**Table of density of states near the Fermi level, surface energy and work function for films that contain nickel**

The unnamed code was used with PBEsol to calculate density of states near the Fermi level, surface energy and work function. The calculations cover 7 films that contain nickel. The table below gives the results.

```
crystal	crystal structure	film	DOS within 0.2 eV of the Fermi level (states/eV per atom)	surface energy (J/m²)	work function (eV)
TiNi2Pt2Mo(010)	Cm	6.8 Å	1.080	2.71	4.55
Ti2CoNi2Si4(11-20)	P3m1	7.7 Å	0.624	2.22	4.43
CoNiSiGe(010)	Pmn2_1	15.8 Å	0.561	2.39	4.74
ThNi2P2(100)	P4/nmm	4.1 Å	0.467	1.36	4.08
Al3NiRu(110)	I4mm	6.5 Å	0.463	1.78	4.69
NiSi2(111)	fluorite	12.4 Å	0.302	1.20	4.59
Ni2Pd4Si3(010)	Amm2	15.9 Å	0.276	2.14	4.80
```

Sorting by surface energy gives a rough picture of the density of states near the Fermi level. Crystals with a higher surface energy mostly also have a higher density of states near the Fermi level. The tendency does not hold for every pair. For Ni2Pd4Si3(010), the surface energy is higher than for ThNi2P2(100) (2.14 J/m² and 1.36 J/m²), but the density of states near the Fermi level is lower (0.276 states/eV per atom and 0.467 states/eV per atom).

Of the crystals in the table, 4 contain silicon. Their mean density of states near the Fermi level is 0.441 states/eV per atom. For the rest the mean is 0.670 states/eV per atom. For TiNi2Pt2Mo(010), the density of states near the Fermi level is 1.080 states/eV per atom. No other crystal in the table reaches this value. At the other end, Ni2Pd4Si3(010) has the lowest density of states near the Fermi level, 0.276 states/eV per atom.